For 6 crystals that contain palladium we have calculated the density and mean nearest-neighbour distance with r2SCAN+rVV10, and the runs were done in the unnamed plane-wave code. The results are tabulated below. The mean atomic mass is not a calculated result. It follows directly from the formula.

```
crystal,structure,density (g/cm³),mean nearest-neighbour distance (Å),mean atomic mass (u)
Pd2Pt7,P-31m,19.4,2.759,175
TaPd3,P6_3/mmc,13.8,2.725,125
Pd3Sn4,C2/m,9.3,2.700,113
InPd5,P-62m,11.6,2.773,108
NiPd2Sn4,Cm,9.1,2.678,107
AlCuPd2,I4/mmm,9.4,2.610,76
```

Mean nearest-neighbour distance and mean atomic mass broadly go together here: a larger mean nearest-neighbour distance usually comes with a higher mean atomic mass. InPd5 goes against this: its mean nearest-neighbour distance is larger than that of TaPd3 (2.773 Å against 2.725 Å), yet its mean atomic mass is lower (108 u against 125 u). The mean nearest-neighbour distance is largest for InPd5 (2.773 Å) and smallest for AlCuPd2 (2.610 Å).